Results for band gap, ionisation energy and electron affinity of sheets that contain aluminium

This table contains 7 sheets that contain aluminium. Their band gap, ionisation energy and electron affinity were computed in Quantum ESPRESSO with PBEsol.

| crystal | band gap (eV) | ionisation energy (eV) | electron affinity (eV) |
|---|---|---|---|
| AlB3N4 | 4.160 | 5.665 | 1.51 |
| AlGaPBr | 0.435 | 5.379 | 4.94 |
| AlIn2Se3 | 1.927 | 5.962 | 4.03 |
| AlN | 2.973 | 5.416 | 2.44 |
| MgAl2H8 | 4.472 | 7.740 | 3.27 |
| Al2PBr | 0.454 | 4.819 | 4.37 |
| AlS | 2.045 | 6.205 | 4.16 |

A tendency is seen for the electron affinity to fall as the band gap rises: a larger band gap mostly goes with a smaller electron affinity. Against the trend, a larger band gap is found for MgAl2H8 than for AlB3N4 (4.472 eV and 4.160 eV), whereas the electron affinity of MgAl2H8 is larger: 3.27 eV, compared with 1.51 eV. Of all entries, AlGaPBr has the largest electron affinity, at 4.94 eV, while AlB3N4 has the smallest, at 1.51 eV.